To get a feel for how such data can be read, we start from a table of 7 crystals that contain titanium. Their density, mean nearest-neighbour distance and formation energy were calculated with PBE in the unnamed plane-wave code. The mean atomic mass is listed only for comparison, since it can be found from the formula without any calculation.

| crystal | structure | density (g/cm³) | mean nearest-neighbour distance (Å) | mean atomic mass (u) | formation energy (eV/atom) |
|---|---|---|---|---|---|
| TiSnO4 | P2_1 | 2.7 | 1.860 | 38 | −2.1521 |
| HfTi2MoO8 | P2 | 5.5 | 1.967 | 42 | −2.7769 |
| BaSrTi2O6 | Pmm2 | 5.4 | 2.072 | 42 | −3.1201 |
| HfTi2Nb3N6 | Pmm2 | 8.3 | 2.170 | 53 | −1.3359 |
| HfTi2VSi4 | Pmmm | 6.0 | 2.579 | 55 | −0.4206 |
| TiPtRu3Si5 | P4mm | 8.5 | 2.566 | 69 | −0.5130 |
| TiPbN2 | P-6m2 | 7.6 | 2.231 | 71 | 0.2122 |

There is a clear trend between the mean atomic mass and the formation energy. On the whole, the crystals with a higher mean atomic mass also show a higher formation energy. The comparison of BaSrTi2O6 with TiSnO4 goes against the trend. Although BaSrTi2O6 has the higher mean atomic mass of the two, 42 u rather than 38 u, its formation energy is lower: −3.1201 eV/atom against −2.1521 eV/atom. The mean formation energy is −2.6830 eV/atom for the 3 crystals that contain oxygen and −0.5143 eV/atom for the crystals that remain. If we sort the table by formation energy, TiPbN2 comes out on top with 0.2122 eV/atom, and BaSrTi2O6 sits at the bottom with −3.1201 eV/atom. Keep in mind that PBE tends to overestimate volumes a little, which makes the densities come out slightly too low.